## Band gaps of crystals that contain phosphorus from calculation

The table lists the band gaps of 8 crystals that contain phosphorus, calculated with HSE06 in VASP. Structural relaxation had been carried out with LDA before the present calculations. The mean atomic mass is not a calculated result but follows directly from the chemical formula.

| crystal | structure | band gap (eV) | mean atomic mass (u) |
|---|---|---|---|
| In6Sb2As3P | Pmm2 | 0.512 | 99.0 |
| In2SbP | P-4m2 | 0.539 | 95.6 |
| Ga6Sb2As3P | Pmm2 | 1.251 | 76.5 |
| PdAsP | Cc | 1.171 | 70.8 |
| Ga4AsP3 | Pmm2 | 1.992 | 55.8 |
| Al6Sb2As3P | Pmm2 | 1.516 | 55.1 |
| CeFe4P12 | Im-3 | 1.369 | 43.2 |
| Sc2Al6Ga3InP12 | P1 | 2.382 | 39.5 |

A larger band gap is, in most cases, accompanied by a lower mean atomic mass. The trend does not hold for Ga4AsP3 and CeFe4P12. Although the band gap of Ga4AsP3 is larger (1.992 eV compared with 1.369 eV), its mean atomic mass is higher, at 55.8 u against 43.2 u. Of the crystals in the table, Sc2Al6Ga3InP12 has the largest band gap (2.382 eV) and In6Sb2As3P the smallest band gap (0.512 eV).